### Elastic constant C44, density and lattice parameter a, crystals of the CsCl type

8 crystals of the CsCl type. Columns: elastic constant C44, density and lattice parameter a. Values calculated with r2SCAN+rVV10, run in VASP.

```
crystal  C44 (GPa)  density (g/cm³)  a (Å)
AlCo           166              6.4  2.816
LaIn            42              6.9  3.939
RbAu            14              7.1  4.040
CsAu            12              7.4  4.206
AlRh           125              8.2  2.975
CuPd           100             10.7  2.973
AlIr           146             13.6  2.990
HfRu            90             13.9  3.218
```

- Range of elastic constant C44: from 12 GPa for CsAu to 166 GPa for AlCo.
- Crystals with a larger lattice parameter a mostly have a lower elastic constant C44.
- AlIr vs CuPd: the lattice parameter a of AlIr is larger (2.990 Å vs 2.973 Å), its elastic constant C44 higher (146 GPa vs 100 GPa). Contrary to the trend.
- The 3 crystals that contain aluminium average 146 GPa in elastic constant C44. The others average 52 GPa.